Calculations with PBE, run in VASP, provide the density and mean nearest-neighbour distance of the 12 crystals of space group P3m1 below. The mean atomic mass listed here derives from the formula and needs no calculation.

| crystal | density (g/cm³) | mean nearest-neighbour distance (Å) | mean atomic mass (u) |
|---|---|---|---|
| HfV5CN5 | 7.58 | 2.10 | 43 |
| NbSi7C8 | 3.65 | 1.91 | 24 |
| ZrTaNb4N6 | 9.16 | 2.21 | 61 |
| Ba2SO | 3.83 | 2.71 | 81 |
| Hf3Nb3CN5 | 10.94 | 2.23 | 75 |
| AlW2N3 | 10.51 | 1.93 | 73 |
| AlGa2InAs2N2 | 5.18 | 2.18 | 57 |
| Hf3W3CN5 | 14.65 | 2.20 | 97 |
| ScAl2BN4 | 3.28 | 1.80 | 21 |
| Co3Ni2Ru | 9.52 | 2.49 | 66 |
| Mg3Zn2CdSe6 | 4.16 | 2.55 | 66 |
| NaLiSO | 1.90 | 2.03 | 19 |

Ba2SO shows the largest mean nearest-neighbour distance in the table, at 2.71 Å, while ScAl2BN4 shows the smallest mean nearest-neighbour distance, at 1.80 Å. In most pairs of crystals, the one with the higher mean atomic mass also has the larger mean nearest-neighbour distance.

One exception involves Hf3W3CN5 and Mg3Zn2CdSe6. The mean atomic mass of Hf3W3CN5 (97 u) exceeds that of Mg3Zn2CdSe6 (66 u), while its mean nearest-neighbour distance (2.20 Å) is smaller than that of Mg3Zn2CdSe6 (2.55 Å). Another exception appears with ZrTaNb4N6 and AlW2N3. Although AlW2N3 has the higher mean atomic mass, 73 u compared with 61 u for ZrTaNb4N6, its mean nearest-neighbour distance of 1.93 Å is smaller than that of ZrTaNb4N6, which is 2.21 Å.